For 9 crystals of space group R3m, the table gives the mean nearest-neighbour distance, formation energy and density as calculated with PET-OMAD-S in UPET. The mean atomic mass is not a result of the calculations but follows from the formula.

| crystal | mean nearest-neighbour distance (Å) | formation energy (eV/atom) | density (g/cm³) | mean atomic mass (u) |
|---|---|---|---|---|
| ScTiCN | 2.158 | -1.39 | 4.676 | 29.71 |
| Al3InP4 | 2.384 | -0.46 | 3.069 | 39.96 |
| HfSi2N4 | 1.873 | -1.11 | 6.883 | 41.53 |
| Si5Ge3 | 2.369 | 0.01 | 3.557 | 44.79 |
| K4ZnAsP | 2.843 | -0.40 | 2.265 | 46.81 |
| Al2In3N5 | 1.992 | -0.50 | 5.792 | 46.85 |
| Ga2In5P7 | 2.468 | -0.23 | 4.619 | 66.45 |
| Ga3Sb4As2P5 | 2.490 | 0.06 | 4.369 | 71.49 |
| In2SiS | 2.573 | -0.09 | 4.432 | 72.45 |

The density of HfSi2N4, 6.883 g/cm³, is the highest in the table, and that of K4ZnAsP, 2.265 g/cm³, is the lowest. The mean nearest-neighbour distance and the density tend to move in opposite directions across the table. An exception is In2SiS: its mean nearest-neighbour distance is larger than that of Al3InP4 (2.573 Å against 2.384 Å), yet its density is higher (4.432 g/cm³ against 3.069 g/cm³). The 3 crystals that contain nitrogen have a mean density of 5.784 g/cm³, the others one of 3.719 g/cm³.